## Calculated band gap and effective electron mass of crystals that contain lanthanum

We calculated the band gap and effective electron mass of 10 crystals that contain lanthanum with PBE in VASP. The results are collected in the table. The mean atomic mass is derived from the composition and does not depend on the calculations.

```
crystal     structure  band gap (eV)  mean atomic mass (u)  electron mass (mₑ)
La3ScO6          P3m1          3.360                 55.77               1.553
La2TiO5          Pnma          3.332                 50.71               2.271
LaYGa2O6       P4/mmm          3.020                 46.33               0.576
La2Ti2O7       Cmc2_1          2.947                 44.14               1.968
La2YSc3O9       P-3m1          2.657                 43.04               0.720
LaTaPb2O6        Amm2          2.636                 83.03               0.557
La2ZnO4          Cmce          2.206                 58.17               1.371
LaMgAlO4         I4mm          2.198                 36.31               0.350
La2YScO6        P-3m1          1.971                 50.77               0.533
La3Ti2N3O4      I-4m2          1.040                 51.54               0.472
```

Among these crystals, the band gap is largest for La3ScO6, at 3.360 eV, and smallest for La3Ti2N3O4, at 1.040 eV. The band gap and the effective electron mass tend to rise together: a larger band gap usually comes with a larger effective electron mass.

LaYGa2O6 does not follow this tendency: its band gap is larger than that of La2ZnO4 (3.020 eV compared with 2.206 eV), yet its effective electron mass is smaller (0.576 mₑ compared with 1.371 mₑ). With nearly equal band gap, 2.206 eV for La2ZnO4 and 2.198 eV for LaMgAlO4, the two crystals still differ clearly in effective electron mass, 1.371 mₑ compared with 0.350 mₑ. Results with PBE usually underestimate band gaps relative to measurement. These calculations do not show whether all of these crystals can be made, and some exist only on paper.